The table lists 9 crystals that contain iron together with their mean nearest-neighbour distance, density and formation energy, as calculated with PET-OMat-S in UPET. We did not calculate the mean atomic mass. It is simply worked out from the formula.

| crystal | mean nearest-neighbour distance (Å) | density (g/cm³) | mean atomic mass (u) | formation energy (eV/atom) |
|---|---|---|---|---|
| FeW (CsCl type) | 2.61 | 14.6 | 119.8 | 0.1736 |
| MnFe3CoPt3 (P-4m2) | 2.61 | 13.3 | 108.3 | -0.1625 |
| MnFeNiPd (P4mm) | 2.56 | 8.8 | 69.0 | -0.0561 |
| Fe3Ni2 (C2/m) | 2.43 | 8.3 | 57.0 | 0.0092 |
| Fe2As (P-62m) | 2.35 | 8.2 | 62.2 | -0.0427 |
| BaFeAuAs2 (I-4m2) | 2.76 | 7.7 | 108.0 | -0.4182 |
| FeGe2 (I4/mcm) | 2.53 | 7.6 | 67.0 | -0.0611 |
| FeCoNi2B4 (Pm) | 1.96 | 7.2 | 34.4 | -0.3136 |
| YFeSi (P4/nmm) | 2.51 | 5.4 | 57.6 | -0.6422 |

Of the crystals in the table, FeW has the highest formation energy, at 0.1736 eV/atom, and YFeSi the lowest, at -0.6422 eV/atom. On the whole, the formation energy follows the density upward, although some crystals may not fit the trend. The trend does not hold for MnFe3CoPt3 compared with Fe2As. With 13.3 g/cm³ against 8.2 g/cm³, MnFe3CoPt3 has the higher density, but its formation energy of -0.1625 eV/atom is lower than that of Fe2As, which is -0.0427 eV/atom. With a density of 7.7 g/cm³ for BaFeAuAs2 and 7.6 g/cm³ for FeGe2, the two are close, yet the formation energy is -0.4182 eV/atom for BaFeAuAs2 and -0.0611 eV/atom for FeGe2.